Listed below are 9 point defects in crystals that contain silicon together with their maximum atomic spin moment and change in volume per atom. These quantities were computed with r2SCAN, and the calculations were run in VASP.

```
crystal     crystal structure                      defect  max. spin moment of an atom (μB)  change in volume (%)
Si5GeN8                   I-4                      10% In                             0.091                   4.6
KAlSiO4                  P31c  In-doped, cell of 42 atoms                             0.142                   4.5
CoSi                CsCl type                    12.5% Zn                             0.761                   2.8
Si2SnN4                    Pm  Sb-doped, cell of 28 atoms                             0.325                   1.7
LaScSi2O7                  C2                     7.14% N                             0.571                   1.4
SiC               zinc blende                     6.25% V                             0.973                   1.1
Al2Ga2SiO8                 Cm                     6.25% N                             0.575                   1.1
WSi2                   I4/mmm                      10% Fe                             3.133                   0.8
SiGe3                    C2/m  Mn-doped, cell of 32 atoms                             3.633                   0.7
```

The maximum atomic spin moment and the change in volume per atom vary largely in opposite directions: a larger maximum atomic spin moment usually coincides with a smaller change in volume per atom. A counterexample is provided by CoSi with 12.5% Zn and LaScSi2O7 with 7.14% N. With a maximum atomic spin moment of 0.761 μB, CoSi with 12.5% Zn exceeds the 0.571 μB of LaScSi2O7 with 7.14% N in this respect, yet its change in volume per atom is larger: 2.8 %, as opposed to 1.4 % for LaScSi2O7 with 7.14% N. Of all the entries, Si5GeN8 with 10% In shows the largest change in volume per atom (4.6 %), while Mn-doped SiGe3 shows the smallest change in volume per atom (0.7 %).